# Maximum atomic spin moment and minimum direct gap across crystals that contain manganese

This entry covers 8 crystals that contain manganese. Their maximum atomic spin moment and minimum direct gap come from LAK calculations run in VASP. All calculations start from structures that had already been relaxed with PBEsol. The mean atomic mass needs no calculation, since the formula alone fixes it.

| crystal | mean atomic mass (u) | max. spin moment of an atom (μB) | minimum direct gap (eV) |
|---|---|---|---|
| MnCO3 (R-3c) | 23 | 4.56 | 3.505 |
| Mn3O4 (Fdd2) | 33 | 4.35 | 1.203 |
| MnGa2O4 (spinel) | 37 | 4.45 | 2.009 |
| Mn4ZnCdO8 (F222) | 38 | 3.68 | 1.451 |
| Mn2SeS (P-6m2) | 55 | 4.14 | 0.990 |
| SrMn2As2 (P-3m1) | 69 | 4.01 | 1.251 |
| Mn2TeSe (P-6m2) | 79 | 4.17 | 1.083 |
| BaMn2As2 (I4/mmm) | 79 | 3.82 | 0.587 |

The minimum direct gap ranges from 0.587 eV for BaMn2As2 up to 3.505 eV for MnCO3. Crystals with a higher mean atomic mass mostly have a smaller minimum direct gap. Mn4ZnCdO8 and Mn3O4 go against this: Mn4ZnCdO8 has a mean atomic mass of 38 u and Mn3O4 one of 33 u, but the minimum direct gap is 1.451 eV for Mn4ZnCdO8 and 1.203 eV for Mn3O4, so that of Mn4ZnCdO8 is larger. Splitting the table helps here: 4 crystals contain oxygen, with a mean minimum direct gap of 2.042 eV, against 0.978 eV for the others.